### Shear modulus, longitudinal speed of sound and formation energy for a set of crystals of space group P2_1/c

Calculated with MACE-MPA-0 in MACE 0.3.16, the shear modulus, longitudinal speed of sound and formation energy of 16 crystals of space group P2_1/c are collected in the table below.

```
crystal    shear modulus (GPa)  longitudinal speed of sound (km/s)  formation energy (eV/atom)
TiNbO4                    72.2                               7.657                     -2.8775
SiAs2O7                   67.0                               6.902                     -1.6269
Sr2ZrHfO6                 86.2                               6.482                     -3.4810
CaLa2TiO6                 62.8                               6.335                     -3.4599
HfZn2SnO6                 83.1                               6.168                     -2.1942
La2ScInO6                 67.2                               6.126                     -3.1895
Ca2GeO4                   34.4                               5.815                     -2.7091
TaIrO4                    91.3                               5.803                     -1.8461
TaRuS4                    60.9                               5.782                     -0.4975
IrRuSe4                  102.0                               5.751                     -0.3988
FeTeS                     57.6                               4.843                     -0.0902
MgInPO5                   22.0                               4.769                     -2.3569
CoCuTe4                   39.0                               3.861                     -0.1338
PdPtSe4                   26.7                               3.688                     -0.2530
SiSnSe4                   15.9                               3.439                     -0.1341
SnPTe3                     8.8                               2.425                     -0.0531
```

Of all entries, TiNbO4 has the highest longitudinal speed of sound at 7.657 km/s, while SnPTe3 has the lowest at 2.425 km/s. Longitudinal speed of sound and formation energy tend to move in opposite directions here, with some exceptions. One exception: SiAs2O7 has the higher longitudinal speed of sound (6.902 km/s against 6.126 km/s for La2ScInO6), yet its formation energy (-1.6269 eV/atom) is higher than that of La2ScInO6 (-3.1895 eV/atom). Mean longitudinal speed of sound: 3.710 km/s for the 3 crystals that contain tellurium, 5.747 km/s for all others.